## Minimum optical phonon frequency and density across crystals of space group R3m

Table entries give the minimum optical phonon frequency and density for 8 crystals of space group R3m. These values come from rev-vdW-DF2 calculations carried out in Quantum ESPRESSO.

| crystal | min. optical phonon at Γ (cm⁻¹) | density (g/cm³) |
|---|---|---|
| PtSiSnC | 88.3 | 9.535 |
| MoTe2 | 116.9 | 7.550 |
| ZnSnO3 | 114.2 | 6.377 |
| In2TeSe | 34.6 | 5.489 |
| Ga2TeSe | 49.1 | 5.171 |
| Ga2AsBr | 34.6 | 4.319 |
| Al2TeSe | 55.0 | 3.825 |
| BN | 739.5 | 2.322 |

The density ranges from 2.322 g/cm³ for BN to 9.535 g/cm³ for PtSiSnC. The density does not follow the minimum optical phonon frequency in any evident way.